Using the unnamed code with r2SCAN, I obtained the Poisson's ratio, elastic constant C44 and minimum optical phonon frequency of 8 crystals of space group I-4m2, listed in the table below.

| crystal | Poisson's ratio | C44 (GPa) | min. optical phonon at Γ (cm⁻¹) |
|---|---|---|---|
| In3SbP2 | 0.29 | 36.25 | 45.58 |
| SrTaNiAs2 | 0.35 | 17.98 | 68.37 |
| SrTiNiAs2 | 0.31 | 22.72 | 85.80 |
| ZrHf2TaN4 | 0.27 | 112.69 | 86.49 |
| ZrHfTi2N4 | 0.24 | 145.44 | 121.29 |
| WMoC | 0.25 | 161.65 | 127.97 |
| TiTaNb2C4 | 0.21 | 195.94 | 148.67 |
| CaCoNiSi2 | 0.25 | 90.56 | 201.97 |

Of the crystals in the table, CaCoNiSi2 has the highest minimum optical phonon frequency (201.97 cm⁻¹) and In3SbP2 the lowest (45.58 cm⁻¹). There is a general tendency for the Poisson's ratio to be lower when the minimum optical phonon frequency is higher. For CaCoNiSi2 and ZrHfTi2N4, the trend is reversed: CaCoNiSi2 has the higher minimum optical phonon frequency of the two (201.97 cm⁻¹ and 121.29 cm⁻¹), but the Poisson's ratio of CaCoNiSi2 (0.25) is higher than that of ZrHfTi2N4 (0.24).